Crystals that contain sodium: Debye temperature, shear modulus and mean nearest-neighbour distance

Here we collect the Debye temperature, shear modulus and mean nearest-neighbour distance of 10 crystals that contain sodium. The values come from calculations with SevenNet-l3i5, run in SevenNet 0.13.0. The formula alone gives the mean atomic mass. No calculation is needed for it.

| crystal | structure | elastic Debye temperature (K) | mean atomic mass (u) | shear modulus (GPa) | mean nearest-neighbour distance (Å) |
|---|---|---|---|---|---|
| NaLiAl2O4 | C2/m | 802.40 | 18.5 | 86.9 | 2.00 |
| NaInSnO4 | Pmc2_1 | 403.66 | 45.8 | 48.0 | 2.14 |
| NaLaRu2O6 | P4/mmm | 394.01 | 46.0 | 45.4 | 2.12 |
| NaLi2Rh3O6 | C2/m | 408.06 | 36.8 | 41.5 | 2.12 |
| Na3Ga2In3N6 | P-6 | 335.11 | 45.5 | 31.2 | 2.05 |
| Na4SiGeO6 | Cm | 444.44 | 24.1 | 29.8 | 1.90 |
| Na2CrO2 | Immm | 410.65 | 26.0 | 27.4 | 2.16 |
| NaLi3B4O8 | P1 | 511.82 | 13.4 | 23.8 | 1.53 |
| Na2LiGa3Se3S3 | P31c | 199.56 | 49.6 | 10.6 | 2.61 |
| NaEuCd2 | P4/mmm | 129.59 | 99.9 | 8.2 | 3.38 |

- The lowest Debye temperature belongs to NaEuCd2 (129.59 K). The highest belongs to NaLiAl2O4 (802.40 K).
- There is an inverse trend between the Debye temperature and the mean atomic mass. Crystals with a higher Debye temperature mostly show a lower mean atomic mass.
- NaLiAl2O4 and NaLi3B4O8 go against this trend. NaLiAl2O4 has the higher Debye temperature of the two, 802.40 K against 511.82 K. Yet its mean atomic mass is higher: 18.5 u against 13.4 u.
- Crystals that contain oxygen number 7. On average their Debye temperature is 482.15 K, against 221.42 K for the others.